## Distance to the site's neighbours and change in volume per atom of point defects in crystals that contain arsenic

I calculated the distance to the site's neighbours and change in volume per atom of 11 point defects in crystals that contain arsenic with r2SCAN, using the unnamed plane-wave code, and the table lists the results.

```
crystal      crystal structure                      defect  mean distance to neighbours (Å)  change in volume (%)
Ga5As4P                     Cm  In-doped, cell of 30 atoms                             2.59                 1.552
Ga4In2Sb5As                 Pm  Sn-doped, cell of 24 atoms                             2.81                 1.074
Al2SbAs                     Cm                    16.7% Ge                             2.68                 0.947
InAs               zinc blende  Se-doped, cell of 32 atoms                             2.69                 0.927
MgRh6As4                 P-6m2  Pt-doped, cell of 33 atoms                             2.57                 0.601
Ti4As3                   I-43d  Mn-doped, cell of 28 atoms                             2.73                 0.291
Ga2SbAs                  P-4m2  Se-doped, cell of 32 atoms                             2.59                −0.085
TaNb3AsP3                 Pmm2                     8.33% S                             2.55                −0.170
ZnGeAs2                  I-42d  Fe-doped, cell of 32 atoms                             2.40                −0.474
Al2In2SbAs3               Pmm2   P-doped, cell of 32 atoms                             2.50                −0.653
Zn2Sn2Sb3As                 C2  Si-doped, cell of 32 atoms                             2.57                −1.750
```

A larger distance to the site's neighbours mostly goes with a larger change in volume per atom in this table. The change in volume per atom of Mn-doped Ti4As3 is smaller than that of In-doped Ga5As4P (0.291 % against 1.552 %), even though Mn-doped Ti4As3 has the larger distance to the site's neighbours (2.73 Å against 2.59 Å). I find the largest distance to the site's neighbours for Sn-doped Ga4In2Sb5As and the smallest for Fe-doped ZnGeAs2, at 2.81 Å and 2.40 Å respectively.